# Calculated change in volume per atom and distance to the site's neighbours for nickel-doped crystals

For each of 9 nickel-doped crystals, the change in volume per atom and distance to the site's neighbours were calculated with r2SCAN+rVV10 in the unnamed plane-wave code and entered in the table below.

| crystal | crystal structure | defect | change in volume (%) | mean distance to neighbours (Å) |
|---|---|---|---|---|
| AuSn | NiAs type | Ni-doped, cell of 32 atoms | -2.1 | 2.692 |
| AlPd | CsCl type | Ni-doped, cell of 32 atoms | -1.0 | 2.563 |
| GaSb | zinc blende | Ni-doped, cell of 32 atoms | -1.3 | 2.484 |
| FeSi | CsCl type | Ni-doped, cell of 32 atoms | 0.7 | 2.384 |
| GaAs | wurtzite | Ni-doped, cell of 36 atoms | -1.0 | 2.323 |
| SiGe | zinc blende | Ni-doped, cell of 54 atoms | -0.5 | 2.298 |
| Li2O | Pnma | Ni-doped, cell of 48 atoms | 1.2 | 2.153 |
| GaN | zinc blende | Ni-doped, cell of 32 atoms | -0.2 | 1.938 |
| AlN | zinc blende | Ni-doped, cell of 54 atoms | 0.2 | 1.937 |

The change in volume per atom and the distance to the site's neighbours broadly run against each other: crystals whose change in volume per atom is larger mostly have a smaller distance to the site's neighbours. An exception is Ni-doped FeSi: its change in volume per atom is larger than that of Ni-doped SiGe (0.7 % against -0.5 %), yet its distance to the site's neighbours is larger (2.384 Å against 2.298 Å). A further exception is Ni-doped Li2O: its change in volume per atom of 1.2 % is larger than the 0.2 % of Ni-doped AlN, yet its distance to the site's neighbours of 2.153 Å is larger than the 1.937 Å of Ni-doped AlN. The change in volume per atom ranges from -2.1 % for Ni-doped AuSn to 1.2 % for Ni-doped Li2O.